Calculated density of states near the Fermi level and defect formation energy for arsenic vacancies

What follows is a table of 9 arsenic vacancies. The density of states near the Fermi level and defect formation energy in it were calculated at the PBEsol level with Quantum ESPRESSO.

| crystal | crystal structure | defect | DOS within 0.4 eV of the Fermi level (states/eV per atom) | defect formation energy (eV) |
|---|---|---|---|---|
| AlGa2AsN2 | P3m1 | As vacancy, cell of 23 atoms | 0.21 | −0.9 |
| InBAs2 | P3m1 | As vacancy (3-fold site), cell of 35 atoms | 0.20 | −0.7 |
| Cu2As | P4/nmm | As vacancy, cell of 23 atoms | 0.32 | 1.5 |
| ZnSiSbAs | R3m | As vacancy, cell of 27 atoms | 0.16 | 2.1 |
| YSc3AlInAs6 | Pmm2 | As vacancy (site 5 of 6), cell of 23 atoms | 0.33 | 2.3 |
| BaRh2As2 | I4/mmm | As vacancy, cell of 24 atoms | 0.55 | 2.5 |
| Zr2As3Se | P4mm | As vacancy (5-fold site), cell of 23 atoms | 0.34 | 2.6 |
| Hf3Ru3BiAs2 | P3 | As vacancy (next to 6 Hf and 3 Ru), cell of 26 atoms | 0.48 | 2.9 |
| TiAs | P6_3/mmc | As vacancy (site 2 of 2), cell of 31 atoms | 0.58 | 3.7 |

As a rough rule, crystals with a higher defect formation energy here also tend to have a higher density of states near the Fermi level, though not in every case. The As vacancy in ZnSiSbAs and the As vacancy in AlGa2AsN2 go against the trend. The defect formation energy is higher for the As vacancy in ZnSiSbAs (2.1 eV versus −0.9 eV), but the density of states near the Fermi level of the As vacancy in ZnSiSbAs (0.16 states/eV per atom) is lower than that of the As vacancy in AlGa2AsN2 (0.21 states/eV per atom). The density of states near the Fermi level ranges from 0.16 states/eV per atom for the As vacancy in ZnSiSbAs up to 0.58 states/eV per atom for the As vacancy in TiAs.